### Calculated minimum direct gap and ionisation energy of films with (110) faces

For 7 films with (110) faces, the minimum direct gap and ionisation energy listed here were calculated with PBE, using Quantum ESPRESSO.

```
crystal        crystal structure                    film  minimum direct gap (eV)  ionisation energy (eV)
In2AsP(110)                    –  8 Å, As at the surface                    1.055                     4.9
GaN(110)             zinc blende                   9.7 Å                    1.554                     5.8
CsI(110)               CsCl type                  16.5 Å                    3.346                     4.9
BSb(110)                       –  8 Å, Sb at the surface                    0.957                     4.8
In2Ge2O7(110)               C2/m                  10.6 Å                    1.686                     7.4
InSb(110)            zinc blende                   4.7 Å                    1.329                     4.8
Si2N2O(110)               Cmc2_1                  14.2 Å                    3.856                     6.7
```

Between BSb(110) and Si2N2O(110) lies the full spread in minimum direct gap, from 0.957 eV to 3.856 eV. In general, a higher ionisation energy goes together with a larger minimum direct gap, though not in every case. Against this tendency, GaN(110) has a higher ionisation energy than CsI(110) (5.8 eV against 4.9 eV) but a smaller minimum direct gap (1.554 eV against 3.346 eV). Splitting the table, the 3 crystals that contain indium average 1.357 eV in minimum direct gap, and the rest 2.428 eV.